Here you will find calculated values of the maximum zone-centre phonon frequency without LO shift, minimum optical phonon frequency and maximum atomic spin moment for 9 crystals of space group P4/mmm that contain palladium. The calculations were done with PBE in VASP.

```
crystal   max. phonon at Γ, no LO shift (cm⁻¹)  min. optical phonon at Γ (cm⁻¹)  max. spin moment of an atom (μB)
MnFePd2                                 232.36                           114.19                             3.753
Mn2CoPd                                 270.91                           149.93                             3.531
Fe3Pd2Pt                                242.36                            69.32                             2.969
FePd                                    233.96                           163.37                             2.963
Fe2PdPt                                 246.04                            84.21                             2.948
Fe2CoPd                                 246.66                           112.54                             2.880
Zn2FePd                                 229.81                           114.34                             2.376
CoNi2Pd                                 262.29                           115.84                             1.806
NiAu2Pd                                 204.54                            76.37                             0.440
```

Knowing the maximum atomic spin moment of a crystal in this set does not tell you much about its maximum zone-centre phonon frequency without LO shift.